## Crystals of space group P-6m2: formation energy and density

We calculated the formation energy and density of 9 crystals of space group P-6m2. The method was PBE. The program was VASP 6.6.1. The results are collected in the table below. The average atomic mass is given for reference. It follows from the formula of each crystal.

```
crystal      formation energy (eV/atom)  mean atomic mass (u)  density (g/cm³)
Mn2BiI                            0.199                 111.4            6.942
In2SbP3                           0.145                  74.1            5.582
LiIn2Cu3                          0.065                  71.2            6.274
In2Ni3Cu                          0.000                  78.2            8.989
VMnZnAl9                         -0.033                  34.5            3.621
Mg14CdSb                         -0.047                  35.9            2.623
Li6TeC                           -0.131                  22.7            2.435
Sc4GaIn                          -0.414                  60.7            4.588
Ti2Pb2P3Cl3                      -0.600                  70.9            5.545
```

A pattern appears when we sort by density. As the density becomes higher, the mean atomic mass mostly becomes higher. Some crystals may break the pattern. The trend has exceptions, and LiIn2Cu3 and In2SbP3 are one example. LiIn2Cu3 has a higher density than In2SbP3 (6.274 g/cm³ versus 5.582 g/cm³). Still, the mean atomic mass of LiIn2Cu3 is lower (71.2 u versus 74.1 u). The atoms of In2SbP3 are heavier than those of LiIn2Cu3. Even so, In2SbP3 is the less dense crystal. The reason is the room its atoms take up. The volume per atom is 22.0 Å³ for In2SbP3 and 18.8 Å³ for LiIn2Cu3. Density is mean atomic mass divided by volume per atom, so the larger volume decides it.